Calculated band gap and density of crystals of space group C2/m

The following table holds calculated band gap and density for 12 crystals of space group C2/m. The calculations used r2SCAN+D3(BJ) and were run in VASP. The column of mean atomic mass follows from the chemical formula and was not calculated.

| crystal | band gap (eV) | density (g/cm³) | mean atomic mass (u) |
|---|---|---|---|
| SiCl3 | 5.42 | 1.975 | 34 |
| YCl3 | 5.08 | 2.707 | 49 |
| Ga2SeS | 1.68 | 4.509 | 63 |
| InSbS | 1.13 | 5.038 | 90 |
| Ga2In4Se9 | 0.88 | 5.649 | 87 |
| HfPtS4 | 0.77 | 6.696 | 84 |
| Bi2Sb4Te3Se6 | 0.60 | 6.614 | 117 |
| ZrSi3S8 | 0.45 | 3.088 | 36 |
| ReMoS4 | 0.00 | 6.412 | 68 |
| Bi | 0.00 | 10.580 | 209 |
| Ti2VTe2S4 | 0.00 | 4.540 | 59 |
| TaSn3Se8 | 0.00 | 6.229 | 97 |

As a tendency, the density is higher in those crystals whose mean atomic mass is higher. Compare InSbS and ReMoS4: the first has the higher mean atomic mass, 90 u against 68 u, but its density is lower, 5.038 g/cm³ against 6.412 g/cm³. Although the atoms of InSbS are heavier, it is the less dense of the two because they take up more room: 29.514 Å³ per atom against 17.712 Å³ for ReMoS4. No crystal here exceeds Bi in density, and none falls below SiCl3.